# Mean nearest-neighbour distance and density: values for crystals of space group P3m1 that contain silicon

The following entries cover 11 crystals of space group P3m1 that contain silicon. Their mean nearest-neighbour distance and density are calculated values, obtained with r2SCAN+rVV10 in the unnamed code. Unlike the other columns, the mean atomic mass comes from the formula rather than from the calculations.

\begin{tabular}{lrrr}
\hline
crystal & mean nearest-neighbour distance (Å) & mean atomic mass (u) & density (g/cm³) \\
\hline
Si3GeO8 & 1.6088 & 23.7 & 2.2 \\
ZnSiP2 & 2.2457 & 38.9 & 3.4 \\
NbSi5C6 & 1.9054 & 25.4 & 3.9 \\
ZnSiGe2O5 & 1.8984 & 35.4 & 4.6 \\
NbSi2C3 & 1.8513 & 30.9 & 4.7 \\
Ti2CoNi2Si4 & 2.3468 & 42.7 & 5.2 \\
Zr2TaSiC4 & 2.0368 & 54.9 & 6.4 \\
TaSi2C3 & 1.8532 & 45.5 & 6.9 \\
SiPbC2 & 1.9705 & 64.8 & 7.7 \\
SiPb3C2 & 2.1957 & 112.3 & 9.2 \\
LiCoIrSi & 2.3530 & 71.5 & 10.8 \\
\hline
\end{tabular}

As a rule, though not without exceptions, the crystals whose mean atomic mass is higher also have the higher density. One exception is ZnSiP2: its mean atomic mass of 38.9 u is higher than the 30.9 u of NbSi2C3, but its density, 3.4 g/cm³, is lower than that of NbSi2C3, 4.7 g/cm³. Although the atoms of ZnSiP2 are heavier, it is the less dense of the two because they take up more room, with a volume per atom of 18.95 Å³ against 10.89 Å³ for NbSi2C3. Density is mean atomic mass divided by volume per atom, so this accounts for the difference. The density ranges from 2.2 g/cm³ for Si3GeO8 to 10.8 g/cm³ for LiCoIrSi.

Such calculations leave open whether each of these crystals can be made, and some of them exist only on paper.